Fermi velocities, calculated with PW91 in FLEUR, for 16 crystals of the Cu3Au type. Values are below. Relaxation was done separately, with PBEsol. Mean atomic mass here is a formula value, not an output of the runs.

```
crystal  mean Fermi velocity (×10⁵ m/s)  mean atomic mass (u)
InPt3                               4.0                   175
AgW3                                6.4                   165
CuAu3                               8.3                   164
NiW3                                5.5                   153
Ag3Sb                              10.6                   111
YIn3                                7.3                   108
AgRu3                               3.5                   103
RhRu3                               6.3                   102
ZnAg3                              12.4                    97
Nb3Ag                               3.9                    97
Ru3Ge                               2.5                    94
Co3Ir                               2.9                    92
Ni3Ge                               1.6                    62
Fe3Ge                               2.5                    60
Mn3Ge                               1.9                    59
FeNi3                               2.9                    58
```

Most crystals here follow one pattern. The higher the Fermi velocity, the higher the mean atomic mass. A few break it. Not all pairs follow. For ZnAg3, Fermi velocity is 12.4 ×10⁵ m/s and mean atomic mass is 97 u. For InPt3, Fermi velocity is 4.0 ×10⁵ m/s and mean atomic mass is 175 u. So the higher Fermi velocity comes with the lower mean atomic mass here. 4 crystals contain germanium. Their mean Fermi velocity is 2.1 ×10⁵ m/s. The others average 6.2 ×10⁵ m/s. Fermi velocity is almost equal for AgW3 and RhRu3, at 6.4 ×10⁵ m/s and 6.3 ×10⁵ m/s. But mean atomic mass is 165 u for AgW3 and 102 u for RhRu3.